Values of volume per atom and transverse speed of sound for a set of crystals of four elements

The table lists volume per atom and transverse speed of sound for 11 crystals of four elements. I calculated every value with PET-MAD-S 1.6, running UPET 0.3.1.

```
crystal             volume per atom (Å³)  transverse speed of sound (km/s)
K4HgAsP (R3m)                      36.78                               1.6
GaInBiAs (P-4m2)                   30.15                               1.9
GaIn3Sb2As2 (Cm)                   30.06                               2.1
LuTa2AlSe8 (Cm)                    26.37                               1.9
Al5SbAs2P2 (Imm2)                  23.12                               3.4
AlGaAg2S4 (I-4)                    21.40                               2.2
TiVSi2Ge2 (F222)                   14.09                               4.3
ScAlIn2N4 (P3m1)                   13.98                               3.4
ScInBiN3 (I4mm)                    13.73                               2.9
Nb3Mo3C2N4 (P-3m1)                 10.71                               4.4
ScAl4InN6 (C2/m)                    9.53                               5.7
```

Of all the crystals here, ScAl4InN6 has the highest transverse speed of sound (5.7 km/s) and K4HgAsP the lowest (1.6 km/s). Where the volume per atom is larger, the transverse speed of sound tends to be lower.

Compare TiVSi2Ge2 with ScInBiN3. The volume per atom of TiVSi2Ge2 is larger (14.09 Å³ against 13.73 Å³), and still its transverse speed of sound of 4.3 km/s is higher than that of ScInBiN3, which is 2.9 km/s. Averaged over the 4 crystals that contain nitrogen, the transverse speed of sound comes to 4.1 km/s. For the rest it is 2.5 km/s.